# Computed values of mean nearest-neighbour distance, elastic constant C12 and elastic constant C33 for crystals that contain silicon

For 16 crystals that contain silicon, the mean nearest-neighbour distance, elastic constant C12 and elastic constant C33 were obtained from SevenNet-0 calculations carried out with SevenNet, and the results are collected in the following table.

| crystal | structure | mean nearest-neighbour distance (Å) | C12 (GPa) | C33 (GPa) |
|---|---|---|---|---|
| SiO2 | rutile | 1.78 | 219.2 | 707 |
| Co3W3Si2Ge | P-62m | 2.39 | 209.8 | 275 |
| Co3NiSiGe | P3m1 | 2.34 | 209.4 | 292 |
| HfTaIn2Si2 | P-3m1 | 2.80 | 171.5 | 202 |
| CdCo2Si | P4/mmm | 2.45 | 169.7 | 245 |
| Ni2RuSi6 | P-3m1 | 2.36 | 141.1 | 202 |
| Ti3Co3Si2Ge | P-62m | 2.42 | 139.6 | 256 |
| NiRuSi4 | R-3m | 2.37 | 136.4 | 168 |
| ZrSi2C3 | P6_3mc | 1.93 | 124.9 | 392 |
| ZnSiN2 | R3m | 1.80 | 115.4 | 360 |
| Zr2SiGeO8 | I-4m2 | 1.78 | 73.4 | 409 |
| HfSi2SnO8 | I-4m2 | 1.73 | 64.9 | 438 |
| Si3C | R3m | 2.00 | 59.9 | 209 |
| CdSiSbN | P3m1 | 2.07 | 43.4 | 118 |
| Si2Ge3Sn3 | P3m1 | 2.56 | 37.2 | 82 |
| Ba3Cu3SiGe2 | R32 | 2.80 | 30.2 | 76 |

A higher elastic constant C33 is usually accompanied by a smaller mean nearest-neighbour distance in this table. An exception is CdCo2Si compared with CdSiSbN. Its elastic constant C33 is higher: 245 GPa versus 118 GPa. Its mean nearest-neighbour distance is larger: 2.45 Å versus 2.07 Å.

The elastic constant C33 ranges from 76 GPa for Ba3Cu3SiGe2 to 707 GPa for SiO2. The 3 crystals that contain oxygen have a mean elastic constant C33 of 518 GPa, compared with 221 GPa for the others. The calculations say nothing about whether all of these crystals can be prepared, and some of them have so far existed only on paper.